Calculated values of the effective electron mass and minimum direct gap are reported for 7 crystals that contain titanium. All calculations were performed with VASP 6.6.1 at the PBE+U level. The geometries used here were obtained from an earlier relaxation with PBE.

```
crystal     structure  electron mass (mₑ)  minimum direct gap (eV)
TiMn2SnO6          R3                 0.5                     2.02
Ti3GeO8          Pmmm                 0.5                     1.60
Ba3HfTi2O9       P4mm                 0.8                     2.44
ZrHf2TiO8          P2                 0.9                     3.26
Ti2N2O         Cmc2_1                 0.9                     2.39
HfTiMn2O6          R3                 2.4                     2.85
ZrTiMn2O6          R3                 2.6                     2.88
```

A mean effective electron mass of 1.8 mₑ is found for the 3 crystals that contain manganese, and of 0.8 mₑ for the others. As a general tendency, crystals whose minimum direct gap is larger also have a larger effective electron mass. One counterexample is found in ZrHf2TiO8, whose minimum direct gap is larger than that of HfTiMn2O6 (3.26 eV against 2.85 eV) while its effective electron mass is smaller (0.9 mₑ against 2.4 mₑ). No conclusion on whether each of these crystals can be made is drawn from these calculations. Some of them exist only as models.